The table below lists the outward shift of the neighbours and maximum shift of a host atom of 10 point defects in crystals that contain arsenic, calculated with PBEsol in GPAW 26.7.0.

| crystal | crystal structure | defect | mean outward shift of neighbours (Å) | max. shift of a host atom (Å) |
|---|---|---|---|---|
| Li6SbAs | R-3m | Li vacancy (next to 1 As, 4 Li and 3 Sb), cell of 31 atoms | -0.35 | 0.8 |
| AlAs | I-4m2 | As vacancy, −1% biaxial strain in the (001) plane, cell of 31 atoms | -0.32 | 0.4 |
| Al2AsP | R3m | Al vacancy (next to 3 As and 1 P), cell of 27 atoms | -0.24 | 0.3 |
| AlGa7As8 | Pm | As-on-Ga antisite (site 5 of 5), cell of 32 atoms | 0.13 | 0.1 |
| In2AsP | Pm | In-on-P antisite (site 3 of 3), cell of 24 atoms | 0.17 | 0.2 |
| Al5As4P | R3m | As-on-Al antisite (site 2 of 5), cell of 40 atoms | 0.11 | 0.1 |
| Ga4SbAs3 | P-43m | As vacancy, cell of 31 atoms | -0.40 | 0.6 |
| Al2In4SbAs5 | Cm | In-on-Al antisite (next to 4 As), cell of 36 atoms | 0.13 | 0.1 |
| GaInAs2 | P3m1 | In-on-Ga antisite, cell of 36 atoms | 0.12 | 0.1 |
| RbZn4As3 | P4/mmm | As vacancy (8-fold site), cell of 31 atoms | -0.26 | 0.3 |

As a rule, a larger outward shift of the neighbours goes with a smaller maximum shift of a host atom in this table, with some exceptions. Compare the In-on-P antisite in In2AsP and the As-on-Al antisite in Al5As4P: the outward shift of the neighbours is larger for the In-on-P antisite in In2AsP (0.17 Å, against 0.11 Å), but the maximum shift of a host atom is larger (0.2 Å, against 0.1 Å). Taking the 3 crystals that contain indium on their own, their outward shift of the neighbours averages 0.14 Å, against -0.19 Å for the rest. Of all the crystals here, the In-on-P antisite in In2AsP has the largest outward shift of the neighbours (0.17 Å), while the As vacancy in Ga4SbAs3 has the smallest (-0.40 Å).